Crystals that contain oxygen: band gap and effective hole mass

For 10 crystals that contain oxygen, the table gives band gap and effective hole mass. Everything in it was computed with LDA in Quantum ESPRESSO. The atomic positions and cells were relaxed with PBEsol first, and the calculations here were run on those structures. The values for mean atomic mass follow from the formula alone and weren't calculated.

| crystal | band gap (eV) | mean atomic mass (u) | hole mass (mₑ) |
|---|---|---|---|
| HfTiPb2O6 (R3m) | 2.575 | 73.68 | 0.618 |
| WSn3Pb3O12 (R3) | 2.198 | 71.24 | 2.988 |
| Ba3Nb2PbO9 (P-3m1) | 2.135 | 63.27 | 0.590 |
| BaTi2PbO6 (I4mm) | 1.908 | 53.63 | 0.864 |
| TaNbGeO6 (P4_2nm) | 0.846 | 49.16 | 1.003 |
| Ge2N2O (Cmc2_1) | 2.765 | 37.85 | 1.508 |
| Y2SiGeO7 (Cm) | 4.390 | 35.50 | 2.850 |
| SnCO4 (C2) | 1.286 | 32.45 | 2.602 |
| NbVO5 (Cm) | 1.578 | 31.98 | 2.029 |
| YBO3 (cubic perovskite) | 3.100 | 29.54 | 0.704 |

Comparing the mean atomic mass with the effective hole mass across the table, there is no clear pattern. The effective hole mass ranges from 0.590 mₑ for Ba3Nb2PbO9 up to 2.988 mₑ for WSn3Pb3O12.